Density, Fermi velocity and density of states near the Fermi level for a set of crystals of space group P3m1

We used SIESTA with LDA to calculate the density, Fermi velocity and density of states near the Fermi level of 8 crystals of space group P3m1. The table shows the values.

```json
[
  {"crystal": "TaNbN2", "density (g/cm³)": 9.933, "mean Fermi velocity (×10⁵ m/s)": 3.5, "DOS within 0.2 eV of the Fermi level (states/eV per atom)": 0.24},
  {"crystal": "TaRuN2", "density (g/cm³)": 10.658, "mean Fermi velocity (×10⁵ m/s)": 5.5, "DOS within 0.2 eV of the Fermi level (states/eV per atom)": 0.37},
  {"crystal": "CuPd2Sb", "density (g/cm³)": 10.329, "mean Fermi velocity (×10⁵ m/s)": 5.4, "DOS within 0.2 eV of the Fermi level (states/eV per atom)": 0.44},
  {"crystal": "InCuPd2", "density (g/cm³)": 10.830, "mean Fermi velocity (×10⁵ m/s)": 5.7, "DOS within 0.2 eV of the Fermi level (states/eV per atom)": 0.46},
  {"crystal": "TiWCN", "density (g/cm³)": 10.847, "mean Fermi velocity (×10⁵ m/s)": 2.4, "DOS within 0.2 eV of the Fermi level (states/eV per atom)": 0.54},
  {"crystal": "TaMoN", "density (g/cm³)": 12.919, "mean Fermi velocity (×10⁵ m/s)": 5.7, "DOS within 0.2 eV of the Fermi level (states/eV per atom)": 0.59},
  {"crystal": "CuAuPd2", "density (g/cm³)": 13.971, "mean Fermi velocity (×10⁵ m/s)": 4.3, "DOS within 0.2 eV of the Fermi level (states/eV per atom)": 0.72},
  {"crystal": "CuAgRu", "density (g/cm³)": 11.147, "mean Fermi velocity (×10⁵ m/s)": 4.1, "DOS within 0.2 eV of the Fermi level (states/eV per atom)": 0.91}
]
```

The density of states near the Fermi level and the density tend to rise together. An exception is CuPd2Sb. Its density of states near the Fermi level is higher than that of TaRuN2 (0.44 states/eV per atom against 0.37 states/eV per atom), but its density is lower: 10.329 g/cm³ against 10.658 g/cm³.

Volumes from LDA are usually slightly smaller than measured ones. The densities are therefore slightly too high.